## Formation energy, bulk modulus, maximum zone-centre phonon frequency without LO shift and Young's modulus of crystals of space group F222: calculated values

Calculations with PET-OMat-S in UPET gave the formation energy, bulk modulus, maximum zone-centre phonon frequency without LO shift and Young's modulus for 6 crystals of space group F222, which are tabulated below.

| crystal | formation energy (eV/atom) | bulk modulus (GPa) | max. phonon at Γ, no LO shift (cm⁻¹) | Young's modulus (GPa) |
|---|---|---|---|---|
| Mg2ZnCd2Ni | −0.12 | 61.95 | 275.4 | 56.38 |
| ScNbSi4 | −0.45 | 129.04 | 401.9 | 219.24 |
| ZrTaSi4 | −0.49 | 149.57 | 398.4 | 263.76 |
| ZrWSi4 | −0.38 | 162.39 | 430.5 | 287.97 |
| VMoSi2Ge2 | −0.26 | 163.24 | 393.1 | 269.07 |
| TaNbSi4 | −0.51 | 176.67 | 412.4 | 302.45 |

Crystals with a higher bulk modulus mostly showed a higher Young's modulus as well. Against this tendency, the bulk modulus of VMoSi2Ge2 (163.24 GPa) exceeded that of ZrWSi4 (162.39 GPa), while the Young's modulus of VMoSi2Ge2, at 269.07 GPa, was lower than that of ZrWSi4, at 287.97 GPa.